# Table of band gap and density for crystals of space group Cm that contain arsenic

For 11 crystals of space group Cm that contain arsenic, the band gap and density were calculated with PBEsol, using Quantum ESPRESSO, and the results are collected in the table. The column of mean atomic mass comes from the formula, not from the calculations.

```
crystal	mean atomic mass (u)	band gap (eV)	density (g/cm³)
GaIn3As4	89.2	0.000	5.537
Al2GaAs2P	50.8	1.304	3.837
Tl3AsSe2S	125.4	0.321	7.701
Ga4SbAsP2	67.2	0.237	4.935
TaNb3As2N2	79.7	0.000	9.608
AlGa3As2N2	51.8	0.000	5.186
Al2AsP	40.0	1.315	3.070
AlIn2AsP2	65.6	0.869	4.460
AlInTlAs3	95.2	0.000	5.880
AlGa2Sb3As4P2	74.4	0.000	5.257
Al5GaAs2P4	39.9	1.463	3.127
```

In most pairs of crystals, the one with the larger band gap has the lower density. The tendency does not hold for Tl3AsSe2S compared with AlGa3As2N2. With 0.321 eV its band gap is larger than the 0.000 eV of AlGa3As2N2, while its density of 7.701 g/cm³ is higher than 5.186 g/cm³. If only the 6 crystals that contain phosphorus are taken, the mean band gap is 0.865 eV. For the crystals that remain it is 0.064 eV. The band gaps here were obtained with PBEsol, which usually gives smaller values than measurement.